**Computed density of states near the Fermi level and work function of films that contain zirconium**

We computed density of states near the Fermi level and work function with optB88-vdW in CP2K 2026.2 for 10 films that contain zirconium, and the table gives the results. The crystal structures had been relaxed beforehand, using r2SCAN.

```
crystal          crystal structure    film  DOS within 0.2 eV of the Fermi level (states/eV per atom)  work function (eV)
MgZr(11-20)                   R-3m  10.6 Å                                                       0.99                3.61
ZrWSi2(010)                 Pmc2_1  10.0 Å                                                       0.56                3.78
ZrNbC2(11-20)                 R-3m   4.8 Å                                                       0.56                4.01
ZrTiN2(010)                   C2/m   4.7 Å                                                       0.61                3.46
ZrB2(10-11)                 P6/mmm   6.5 Å                                                       0.33                4.23
ZrHfTiN3(11-20)               P3m1   9.4 Å                                                       0.40                3.30
Zr2NbCN2(010)                 Imm2   9.1 Å                                                       0.35                3.08
ZrHfN2(11-20)                P-6m2   9.4 Å                                                       0.45                3.98
Zr2CN(11-20)                  R-3m   9.8 Å                                                       0.42                3.41
ZrHf4N5(010)                  Immm   9.0 Å                                                       0.43                2.49
```

The work function and the density of states near the Fermi level appear to vary independently across this table. Averaged over the 6 crystals that contain nitrogen, the density of states near the Fermi level is 0.44 states/eV per atom, compared with 0.61 states/eV per atom for the rest.